## Computed band gap, refractive index and static permittivity for a set of crystals of space group R-3

Each row of the table corresponds to one of 15 crystals of space group R-3 and gives its band gap, refractive index and static permittivity. The values were calculated with PBE using VASP.

```
crystal,band gap (eV),long-wavelength refractive index,static relative permittivity
ZnPtF6,1.94,1.8,6
CaPdF6,2.06,1.6,5
BaTiB2O6,2.45,2.0,19
InTlF6,2.67,1.6,7
TiZnO3,3.02,2.4,28
La2WO6,3.04,2.0,19
ZnCdC2O6,3.06,1.8,10
LiAsO3,3.39,1.9,11
Li2TaPO6,3.51,2.2,50
K2SnH6O6,3.65,1.6,7
Cs8BaPbBr12,3.96,1.7,9
Y2ScAlO6,4.37,2.1,26
Li2MgC2O6,4.56,1.6,8
Li8HfO6,5.42,1.8,14
AlGaF6,5.77,1.5,6
```

Looking at the refractive index and the static permittivity side by side, the two tend to increase together: a higher refractive index mostly comes with a higher static permittivity. Set against Li2MgC2O6, ZnPtF6 breaks the pattern: with 1.8 its refractive index is higher than the 1.6 of Li2MgC2O6, but with 6 its static permittivity is lower than the 8 of Li2MgC2O6. The refractive index ranges from 1.5 for AlGaF6 up to 2.4 for TiZnO3. The 10 crystals that contain oxygen have a mean refractive index of 1.9, compared with 1.6 for the rest.